I calculated the gap between filled and empty levels and outward shift of the neighbours of 15 point defects in crystals that contain zinc with PBEsol in VASP. The results are in the table.

| crystal | crystal structure | defect | gap between filled and empty levels (eV) | mean outward shift of neighbours (Å) |
|---|---|---|---|---|
| Ba2ZnWO6 | Fm-3m | Zn-on-Ba antisite, cell of 30 atoms | 2.56 | −0.01 |
| HfZn2SnO6 | R3 | O vacancy (3-fold site), cell of 39 atoms | 2.09 | −0.24 |
| MgZnO2 | Cm | O vacancy (site 5 of 6), cell of 23 atoms | 1.91 | −0.13 |
| MgZnSeS | P3m1 | Se-on-S antisite (site 3 of 3), cell of 48 atoms | 1.79 | 0.08 |
| ZnSiO3 | R32 | Si-on-Zn antisite, cell of 40 atoms | 1.53 | −0.21 |
| Zn6SeS5 | P3m1 | S vacancy (site 3 of 5), cell of 35 atoms | 1.24 | −0.32 |
| ZnCd3S4 | P3m1 | Cd-on-Zn antisite, cell of 32 atoms | 1.17 | 0.14 |
| Zn2SnO4 | spinel | O vacancy, cell of 27 atoms | 0.61 | 0.04 |
| ZnCu2GeS4 | I-42m | S vacancy, cell of 31 atoms | 0.51 | 0.31 |
| ZnHgTeSe | P3m1 | Se vacancy, cell of 35 atoms | 0.35 | −0.37 |
| ZnCr2O4 | spinel | Zn vacancy, cell of 27 atoms | 0.00 | 0.13 |
| ZnSnAsP | P3m1 | As vacancy, cell of 35 atoms | 0.00 | −0.18 |
| Li4Zn4As3P | P-43m | Zn vacancy, cell of 23 atoms | 0.00 | 0.02 |
| MgZn2Cd3O6 | P3m1 | O vacancy (site 4 of 6), cell of 35 atoms | 0.00 | −0.10 |
| Zn2Al3GaO8 | Cm | Al-on-Zn antisite (site 1 of 2), cell of 28 atoms | 0.00 | −0.15 |

The gap between filled and empty levels does not follow the outward shift of the neighbours in any clear way in this set.